## Films that contain bismuth: electron affinity, band gap, ionisation energy and surface energy

For 10 films that contain bismuth, the table gives the electron affinity, band gap, ionisation energy and surface energy that GPAW yields at the PBE level.

```
crystal            crystal structure    film  electron affinity (eV)  band gap (eV)  ionisation energy (eV)  surface energy (J/m²)
Zr2Rh2BiSb(11-20)                R3m   9.0 Å                   3.762          0.221                     4.0                  1.422
BiS2(001)                       C2/m   4.4 Å                   4.103          1.464                     5.6                  0.062
Ge2BiSbTe5(010)                   Cm   6.2 Å                   3.770          0.844                     4.6                  0.076
GaInBiI(10-10)                P6_3mc   4.4 Å                   4.499          0.504                     5.0                  0.116
BiSbO4(010)                     Cmmm   7.4 Å                   4.513          1.647                     6.2                  0.200
GaInBi2(11-20)                  P3m1   4.7 Å                   3.509          1.104                     4.6                  0.204
Ga2InBi3(100)                  I-4m2   4.6 Å                   3.841          0.521                     4.4                  0.245
NaBiTe2(11-20)                  R-3m   4.5 Å                   3.275          1.548                     4.8                  0.193
NbBiO4(010)                     P2/c  11.5 Å                   4.609          2.371                     7.0                  0.460
NaBiTeSe(11-20)                  R3m   8.7 Å                   3.505          1.379                     4.9                  0.289
```

Sorting by the surface energy leaves the ionisation energy without any clear pattern. Compare BiSbO4(010) and GaInBi2(11-20): the surface energy is almost equal (0.200 J/m², 0.204 J/m²), whereas the ionisation energy differs clearly (6.2 eV, 4.6 eV).